Computed shear modulus, longitudinal speed of sound, bulk modulus and formation energy across crystals of three elements

In this experiment the shear modulus, longitudinal speed of sound, bulk modulus and formation energy of 10 crystals of three elements were computed with PBEsol, and VASP was used for all runs. The table collects the results.

| crystal | structure | shear modulus (GPa) | longitudinal speed of sound (km/s) | bulk modulus (GPa) | formation energy (eV/atom) |
|---|---|---|---|---|---|
| CsK3Au4 | Im-3m | 9.2 | 2.07 | 17.40 | -0.1108 |
| Ga2TeS2 | I4_1md | 19.9 | 3.52 | 27.63 | -0.5664 |
| ZnCdSe2 | Pmc2_1 | 20.2 | 3.92 | 58.05 | -0.6016 |
| MgHgS2 | P6_3mc | 16.2 | 4.01 | 58.68 | -0.7846 |
| In2CdS4 | spinel | 23.0 | 4.60 | 72.50 | -0.6295 |
| GaInP2 | P3m1 | 39.4 | 5.28 | 73.14 | -0.2609 |
| TiNbSi4 | Amm2 | 102.2 | 7.70 | 154.52 | -0.5875 |
| LiNi3H4 | Pm-3m | 78.3 | 6.60 | 172.14 | -0.2407 |
| AlCuO2 | P6_3/mmc | 82.2 | 7.54 | 181.97 | -2.1566 |
| PtRhMo2 | Pmm2 | 168.1 | 6.14 | 303.46 | -0.3102 |

In the bulk modulus column, the top value is found for PtRhMo2 and the bottom value for CsK3Au4, 303.46 GPa and 17.40 GPa respectively. Crystals with a higher shear modulus tend to have a higher bulk modulus as well. Compare Ga2TeS2 with MgHgS2: although Ga2TeS2 has the higher shear modulus, 19.9 GPa as opposed to 16.2 GPa, its bulk modulus (27.63 GPa) is lower than that of MgHgS2 (58.68 GPa). The 3 crystals that contain sulfur have a mean bulk modulus of 52.94 GPa, the others one of 137.24 GPa.